### Mean nearest-neighbour distance and net spin moment per atom calculated for crystals that contain aluminium

The values in the table were obtained from PBEsol calculations in VASP and cover the mean nearest-neighbour distance and net spin moment per atom of 7 crystals that contain aluminium. The mean atomic mass was derived from the formula of each crystal rather than calculated.

| crystal | structure | mean nearest-neighbour distance (Å) | net moment per atom (μB) | mean atomic mass (u) |
|---|---|---|---|---|
| AlCo2Ni | I4/mmm | 2.49 | 0.686 | 51 |
| PrMg2Al2 | P4/nmm | 2.82 | 0.483 | 49 |
| CrAlFe2 | Heusler | 2.42 | 0.236 | 48 |
| ScAlFe4N2 | P-6m2 | 2.10 | 0.222 | 40 |
| AlCo5Si4 | P4/mmm | 2.36 | 0.190 | 43 |
| AlCo4Mo | F-43m | 2.42 | 0.144 | 60 |
| Mn2AlB2 | Cmmm | 1.99 | 0.136 | 32 |

On the whole, the mean atomic mass was higher where the mean nearest-neighbour distance was larger, although the tendency was not strict. PrMg2Al2 did not follow this tendency. Its mean nearest-neighbour distance was larger than that of AlCo4Mo (2.82 Å against 2.42 Å), yet its mean atomic mass was lower, at 49 u against 60 u. The mean nearest-neighbour distance ranged from 1.99 Å for Mn2AlB2 to 2.82 Å for PrMg2Al2, so these two crystals had the smallest and the largest mean nearest-neighbour distance in the set.